We calculated the elastic constant C11 and shear modulus of 10 crystals that contain sulfur with PET-OMAD-S. The calculations were run in UPET. The results are in the table. The column with the mean atomic mass needs no calculation. The formula is enough to find it.

```
crystal             mean atomic mass (u)  C11 (GPa)  shear modulus (GPa)
Cd8Te3Se4S (P3m1)                 101.88       65.7                14.11
Cd5Se4S (I-4m2)                    91.00       78.0                14.96
BaNbS3 (P6_3/mmc)                  65.28       79.8                16.36
ZrCuAgHgS4 (I-4)                   73.93       81.9                13.70
ZnCd2HgSe2S2 (R3m)                 89.11       85.2                17.89
MgSnSeS (R3m)                      63.51       96.5                30.71
Ge2SeS3 (R-3m)                     53.40      109.9                36.18
ZnIn4P4S (R3m)                     68.06      111.7                30.47
Cu3PS4 (I-42m)                     43.73      121.4                34.22
Zr2Si2SeS (P4mm)                   58.27      218.3                75.45
```

The elastic constant C11 and the shear modulus tend to rise together. A crystal with a higher elastic constant C11 usually has a higher shear modulus too. ZrCuAgHgS4 does not fit the trend when compared with Cd5Se4S. It has the higher elastic constant C11 of the two (81.9 GPa and 78.0 GPa). However, its shear modulus is lower (13.70 GPa and 14.96 GPa). The highest shear modulus belongs to Zr2Si2SeS, with 75.45 GPa. The lowest shear modulus belongs to ZrCuAgHgS4, with 13.70 GPa. 3 crystals in the table contain cadmium. Their mean shear modulus is 15.65 GPa. The other crystals have a mean shear modulus of 33.87 GPa.